The following table reports calculated volume per atom, elastic constant C13 and elastic constant C12 for 7 crystals of space group P-6m2, obtained with PET-OMat-S in UPET.

| crystal | volume per atom (Å³) | C13 (GPa) | C12 (GPa) |
|---|---|---|---|
| ScTiInC | 16.81 | 33.2 | 67.7 |
| KAgMo2C2 | 15.53 | 56.4 | 56.8 |
| ScMn6Si3Sn3 | 15.24 | 57.8 | 69.1 |
| Zr7V | 22.36 | 66.7 | 91.5 |
| Cr3Fe3Sn2 | 14.04 | 66.9 | 94.5 |
| TiNbN2 | 10.49 | 121.0 | 151.5 |
| TaW2C3 | 10.88 | 181.6 | 184.6 |

A higher elastic constant C13 is, for most of the crystals, accompanied by a smaller volume per atom. Comparing Zr7V and KAgMo2C2 shows a deviation from this behaviour, since Zr7V combines a higher elastic constant C13 (66.7 GPa against 56.4 GPa) with a volume per atom that is larger (22.36 Å³ against 15.53 Å³). With a volume per atom of 22.36 Å³, Zr7V stands at the upper end of the range, while TiNbN2, at 10.49 Å³, marks the lower end. A comparison of Zr7V and Cr3Fe3Sn2 reveals a clear difference in volume per atom (22.36 Å³ and 14.04 Å³) despite nearly equal values of the elastic constant C13 (66.7 GPa and 66.9 GPa).